A table of minimum direct gap and effective electron mass for crystals that contain silicon

Below are the minimum direct gap and effective electron mass of 6 crystals that contain silicon. Each value comes from a PBEsol+D3 calculation carried out in SIESTA 5.4.2. Before these calculations, the structures were relaxed with PBE, which is not the method used for the values themselves.

| crystal | structure | minimum direct gap (eV) | electron mass (mₑ) |
|---|---|---|---|
| Si3Ge2O10 | C2 | 4.57 | 0.916 |
| Si3Ge3N8 | R3 | 2.93 | 0.370 |
| MgSiO3 | R32 | 4.97 | 0.365 |
| MgSiN2 | Pna2_1 | 4.41 | 0.340 |
| Zn4SiGeO8 | I-4 | 2.31 | 0.281 |
| Si3GeSn2N8 | C2 | 1.85 | 0.278 |

The minimum direct gap and the effective electron mass largely go together: a larger minimum direct gap usually comes with a larger effective electron mass. One exception is MgSiO3, which has a larger minimum direct gap than Si3Ge2O10 (4.97 eV against 4.57 eV) but a smaller effective electron mass (0.365 mₑ against 0.916 mₑ). The largest effective electron mass belongs to Si3Ge2O10 (0.916 mₑ) and the smallest to Si3GeSn2N8 (0.278 mₑ).